Calculated maximum zone-centre phonon frequency without LO shift, band gap and lattice parameter c of crystals of space group R-3c that contain oxygen

For 6 crystals of space group R-3c that contain oxygen we computed the maximum zone-centre phonon frequency without LO shift, band gap and lattice parameter c at the LDA level in CP2K. The results are given in the following table.

\begin{tabular}{lrrr}
\hline
crystal & max. phonon at Γ, no LO shift (cm⁻¹) & band gap (eV) & c (Å) \\
\hline
YAlO3 & 782 & 5.095 & 12.439 \\
Al2O3 & 754 & 6.386 & 12.878 \\
CrBO3 & 1264 & 1.362 & 13.994 \\
GaBO3 & 1255 & 4.303 & 14.065 \\
Y2O3 & 597 & 4.409 & 14.701 \\
InBO3 & 1246 & 2.926 & 15.307 \\
\hline
\end{tabular}

As a rule of thumb for this table, the higher the maximum zone-centre phonon frequency without LO shift, the smaller the band gap, although the trend is not strict. The trend does not hold for YAlO3 and Y2O3. The maximum zone-centre phonon frequency without LO shift is 782 cm⁻¹ for YAlO3 and 597 cm⁻¹ for Y2O3, while the band gap is 5.095 eV for YAlO3, which is larger than the 4.409 eV of Y2O3. The maximum zone-centre phonon frequency without LO shift barely differs between CrBO3 (1264 cm⁻¹) and GaBO3 (1255 cm⁻¹), yet the band gap is 1.362 eV for the first and 4.303 eV for the second. The mean maximum zone-centre phonon frequency without LO shift is 1255 cm⁻¹ for the group of 3 crystals that contain boron, against 711 cm⁻¹ outside that group. Of all the crystals listed, CrBO3 has the highest maximum zone-centre phonon frequency without LO shift at 1264 cm⁻¹, while Y2O3 has the lowest at 597 cm⁻¹.